For 6 crystals of space group Fdd2 that contain palladium, the lattice parameter b and lattice parameter a were computed with PBEsol using VASP 6.6.1, and the results are given in the table. Values of the mean atomic mass come from the chemical formula alone and are not outputs of the calculations.

| crystal | b (Å) | mean atomic mass (u) | a (Å) |
|---|---|---|---|
| Ba2AlPd2 | 15.78 | 102.9 | 10.6192 |
| La2AlPd2 | 15.74 | 103.5 | 10.0398 |
| Sr2AlPd2 | 15.63 | 83.0 | 10.2383 |
| Eu2AlPd2 | 15.41 | 108.7 | 9.9475 |
| Ca2Pd2Ge | 15.39 | 73.1 | 9.8416 |
| Ca2AlPd2 | 15.19 | 64.0 | 9.9143 |

- Across the table, the lattice parameter a is usually larger where the lattice parameter b is larger.
- The tendency does not hold for La2AlPd2 and Sr2AlPd2: La2AlPd2 has the larger lattice parameter b of the two, 15.74 Å against 15.63 Å, but its lattice parameter a, 10.0398 Å, is smaller than that of Sr2AlPd2, 10.2383 Å.
- The largest lattice parameter a belongs to Ba2AlPd2 (10.6192 Å), the smallest to Ca2Pd2Ge (9.8416 Å).
- For the series Ca2AlPd2 9.9143 Å, Sr2AlPd2 10.2383 Å, Ba2AlPd2 10.6192 Å, whose members differ only in one element taken from successive periods of the same group, the lattice parameter a increases at every step.